Using MACE-MPA-0+D3(BJ) in MACE 0.3.16, we calculated the density and elastic constant C44 of 9 crystals of space group I-4, which the table below summarizes.

```
crystal	density (g/cm³)	C44 (GPa)
CsLaAu4O8	9.29	37
Zr2HfSnO8	7.31	24
ZrHfGe2O8	7.12	78
Zr2HfSiO8	6.60	5
ErYV2O8	5.61	56
GaInCdSe4	5.38	26
SiGe5N8	5.32	134
Al2CuAgSe4	4.92	25
Al4AsP3O16	2.36	16
```

The elastic constant C44 and the density show no clear relation in this set. Values of the elastic constant C44 lie between 5 GPa, for Zr2HfSiO8, and 134 GPa, for SiGe5N8.